We begin with a table of 19 point defects in crystals that contain yttrium and their maximum shift of a host atom and gap between filled and empty levels. The values come from calculations with PBE, carried out in VASP.

| crystal | crystal structure | defect | max. shift of a host atom (Å) | gap between filled and empty levels (eV) |
|---|---|---|---|---|
| YAl3Ga2N6 | Cm | Ga-on-Al antisite (site 1 of 3), cell of 36 atoms | 0.061 | 2.29 |
| Y2Se3 | – | Se vacancy (6-fold site), sheet, cell of 34 atoms | 0.064 | 0.80 |
| YSc2InN4 | Pmm2 | Y-on-Sc antisite (site 1 of 2), cell of 32 atoms | 0.068 | 0.75 |
| YPtBi | half-Heusler | Y vacancy, cell of 23 atoms | 0.103 | 0.00 |
| YScTa2O8 | P2 | O vacancy (next to 1 Sc, 1 Ta and 1 Y), cell of 23 atoms | 0.110 | 0.86 |
| YAlInN3 | P3m1 | N vacancy (next to 3 Al and 3 Y), cell of 23 atoms | 0.118 | 0.00 |
| YSc3In2N6 | Pmm2 | N vacancy (site 5 of 6), cell of 23 atoms | 0.128 | 0.00 |
| YAuO2 | P6_3/mmc | Au vacancy, −1.5% biaxial strain in the (0001) plane, cell of 31 atoms | 0.137 | 0.00 |
| YSc4GaN6 | P2/m | N vacancy (site 2 of 4), cell of 23 atoms | 0.178 | 0.00 |
| YZnAsO | P4/nmm | Y-on-Zn antisite, cell of 32 atoms | 0.198 | 0.00 |
| YSc2Al2N5 | C2/m | Sc vacancy, cell of 29 atoms | 0.234 | 0.00 |
| YTaSi2O8 | I-4m2 | O vacancy (site 2 of 2), cell of 35 atoms | 0.243 | 1.57 |
| YClO | P4/nmm | H interstitial, cell of 25 atoms | 0.281 | 0.00 |
| YScAlN3 | C2/m | O interstitial, cell of 37 atoms | 0.360 | 0.65 |
| LiYNCl | R3m | H interstitial, cell of 29 atoms | 0.378 | 0.37 |
| LaYO3 | Cm | La vacancy, +4.5% biaxial strain in the (10-10) plane, cell of 29 atoms | 0.696 | 0.00 |
| La3YO6 | P3m1 | O interstitial, cell of 31 atoms | 0.703 | 3.72 |
| LaYTa2O8 | P2 | Ta vacancy (site 2 of 2), cell of 23 atoms | 0.854 | 0.35 |
| YTaO4 | P2/c | O interstitial, cell of 25 atoms | 0.933 | 3.86 |

The maximum shift of a host atom and the gap between filled and empty levels seem to vary independently of each other in this table. The maximum shift of a host atom is almost the same for the La vacancy in LaYO3 and the O interstitial in La3YO6, at 0.696 Å and 0.703 Å. Their gaps between filled and empty levels, 0.00 eV and 3.72 eV, differ clearly.